### Table of maximum gap near the Fermi level and maximum shift of a host atom: silver vacancies

We calculated the maximum gap near the Fermi level and maximum shift of a host atom of 9 silver vacancies with PBEsol in the unnamed plane-wave code and give the results in the table.

```
crystal     crystal structure                                                               defect  max. gap near the Fermi level (eV)  max. shift of a host atom (Å)
Cs2AlAgCl6              Fm-3m                                         Ag vacancy, cell of 39 atoms                                 2.6                          0.102
Na3Ag2Cl5                Immm                                         Ag vacancy, cell of 29 atoms                                 2.3                          0.282
BaAg2O2              I4_1/amd                                         Ag vacancy, cell of 29 atoms                                 2.0                          0.309
KAgTe                  P4/nmm                                         Ag vacancy, cell of 23 atoms                                 0.9                          0.151
Ag10SbPS8                  Cm                           Ag vacancy (site 3 of 6), cell of 39 atoms                                 0.8                          0.803
Ag2CO3                 P2_1/m                                         Ag vacancy, cell of 35 atoms                                 0.7                          0.480
CuAgBr2                 P-4m2                                         Ag vacancy, cell of 31 atoms                                 0.7                          0.155
InAgS2                   Fdd2  Ag vacancy, −1% biaxial strain in the (110) plane, cell of 31 atoms                                 0.5                          0.192
In2CuAgS4               P-4m2                                         Ag vacancy, cell of 31 atoms                                 0.3                          0.166
```

The maximum gap near the Fermi level ranges from 0.3 eV for the Ag vacancy in In2CuAgS4 up to 2.6 eV for the Ag vacancy in Cs2AlAgCl6. There is no clear connection here between the maximum gap near the Fermi level and the maximum shift of a host atom. Averaged over the 3 crystals that contain sulfur, the maximum gap near the Fermi level is 0.5 eV. Over the rest it is 1.5 eV.